# Computed maximum zone-centre phonon frequency without LO shift and minimum optical phonon frequency of crystals that contain ruthenium

For 20 crystals that contain ruthenium, maximum zone-centre phonon frequency without LO shift and minimum optical phonon frequency were computed with MACE-MPA-0, using MACE 0.3.16, and are collected below.

| crystal | structure | max. phonon at Γ, no LO shift (cm⁻¹) | min. optical phonon at Γ (cm⁻¹) |
|---|---|---|---|
| BaRu3Pb2O9 | P4/mmm | 596 | -34.00 |
| La3Ti2RuO9 | P4/mmm | 679 | -138.40 |
| Zr3HfRu2N6 | P-3m1 | 431 | 45.66 |
| Co2RuSi | Heusler | 220 | 86.94 |
| FeRuSb2O6 | Pmm2 | 680 | -180.05 |
| Ti4NbRu5 | P4/m | 300 | 118.09 |
| RuWN | I-4m2 | 472 | -333.70 |
| NbRu2CN2 | Pm | 523 | 39.60 |
| MgRuO3 | C2/c | 604 | 53.20 |
| TaNbMn2Ru4 | R-3m | 228 | 103.34 |
| IrRuSi2 | P4/mmm | 396 | 10.55 |
| CoPtRuSi6 | I4mm | 341 | 77.59 |
| SrCaRu2O6 | I-42m | 620 | -123.27 |
| RuWMoO8 | Cm | 841 | -249.47 |
| Ni8PtRu3 | C2/m | 233 | 82.21 |
| Fe5Pt2Ru | Cmmm | 214 | 81.60 |
| NiRu3 | Cmc2_1 | 216 | 114.37 |
| SrZnRuO4 | I4mm | 710 | -201.38 |
| Ca2RuPbO6 | P4/mmm | 767 | -188.95 |
| Ca2RuSnO6 | P4/mmm | 788 | -148.73 |

Ti4NbRu5 has the highest minimum optical phonon frequency of the set, 118.09 cm⁻¹, while the lowest minimum optical phonon frequency is that of RuWN, -333.70 cm⁻¹. Sorting by minimum optical phonon frequency roughly reverses the order by maximum zone-centre phonon frequency without LO shift, with a higher minimum optical phonon frequency usually meaning a lower maximum zone-centre phonon frequency without LO shift. An exception is La3Ti2RuO9 against RuWN. Its minimum optical phonon frequency is higher (-138.40 cm⁻¹ against -333.70 cm⁻¹), yet its maximum zone-centre phonon frequency without LO shift is higher (679 cm⁻¹ against 472 cm⁻¹). Mean minimum optical phonon frequency: -134.56 cm⁻¹ for the 9 crystals that contain oxygen, 38.75 cm⁻¹ for all others. Imaginary frequencies are written as negative numbers in the phonon table. Any one of them shows that the structure is unstable in this form.